# Sheets that contain nickel: density of states near the Fermi level, energy above the bulk and mean nearest-neighbour distance

We compute the density of states near the Fermi level, energy above the bulk and mean nearest-neighbour distance of 6 sheets that contain nickel with LDA, using CP2K, and collect the results in the table.

\begin{tabular}{lrrrr}
\hline
crystal & form & DOS within 0.2 eV of the Fermi level (states/eV per atom) & energy above the bulk (J/m²) & mean nearest-neighbour distance (Å) \\
\hline
NiSe & 2 layers & 1.11 & 0.6 & 2.319 \\
CoNiAsI & single layer & 0.86 & 0.3 & 2.301 \\
CaNiPI & single layer & 0.78 & 0.2 & 2.587 \\
TiCdNiTe4 & 2 layers & 0.75 & 0.3 & 2.704 \\
Ni2SbTe2 & single layer & 0.47 & 0.4 & 2.548 \\
NiBBiN & 2 layers & 0.28 & 0.5 & 1.865 \\
\hline
\end{tabular}

The mean nearest-neighbour distance does not follow the density of states near the Fermi level in any clear way here. The density of states near the Fermi level reaches its maximum for NiSe (1.11 states/eV per atom) and its minimum for NiBBiN (0.28 states/eV per atom).